This table contains calculated values of band gap, transverse speed of sound, effective hole mass and Young's modulus for 7 crystals of space group Immm. The calculations used PBEsol and were carried out in GPAW 26.7.0.

| crystal | band gap (eV) | transverse speed of sound (km/s) | hole mass (mₑ) | Young's modulus (GPa) |
|---|---|---|---|---|
| Li9Bi2Sb | 0.5 | 2.30 | 0.2 | 58 |
| Li9BiSb2 | 0.6 | 2.53 | 0.3 | 61 |
| Cs2PtS2 | 1.1 | 1.68 | 1.0 | 45 |
| Hf2GeSnO8 | 1.9 | 3.56 | 1.7 | 264 |
| Mg4CdO5 | 2.3 | 4.52 | 1.8 | 239 |
| Si2GeSnO8 | 2.4 | 5.01 | 1.3 | 356 |
| LuTa2AlO8 | 2.5 | 3.35 | 0.9 | 242 |

Of all entries, Si2GeSnO8 has the highest Young's modulus, 356 GPa, and Cs2PtS2 the lowest, 45 GPa. The data show a tendency for a higher transverse speed of sound to go with a higher Young's modulus.

Compare Mg4CdO5 (transverse speed of sound 4.52 km/s, Young's modulus 239 GPa) with Hf2GeSnO8 (transverse speed of sound 3.56 km/s, Young's modulus 264 GPa). Here the crystal with the higher transverse speed of sound has the lower Young's modulus. Mean Young's modulus: 275 GPa for the 4 crystals that contain oxygen, 55 GPa for the remaining crystals.